Table of band gaps, calculated with HSE06 in VASP, covering 9 crystals of the CsCl type. Geometries: taken from a prior relaxation with PBE. Mean atomic masses were taken from the formulae and are not outputs of the runs.

```json
[
  {"crystal": "CsCl", "band gap (eV)": 6.3, "mean atomic mass (u)": 84.18},
  {"crystal": "CsBr", "band gap (eV)": 5.4, "mean atomic mass (u)": 106.41},
  {"crystal": "RbBr", "band gap (eV)": 5.1, "mean atomic mass (u)": 82.69},
  {"crystal": "KBr", "band gap (eV)": 5.1, "mean atomic mass (u)": 59.50},
  {"crystal": "CsI", "band gap (eV)": 4.7, "mean atomic mass (u)": 129.91},
  {"crystal": "CsH", "band gap (eV)": 3.5, "mean atomic mass (u)": 66.96},
  {"crystal": "InBr", "band gap (eV)": 1.7, "mean atomic mass (u)": 97.36},
  {"crystal": "TiZn", "band gap (eV)": 0.0, "mean atomic mass (u)": 56.62},
  {"crystal": "RuGe", "band gap (eV)": 0.0, "mean atomic mass (u)": 86.85}
]
```

No clear trend links the mean atomic mass to the band gap here. Averaged over the 4 crystals that contain caesium, the band gap is 5.0 eV. The remaining crystals average 2.4 eV.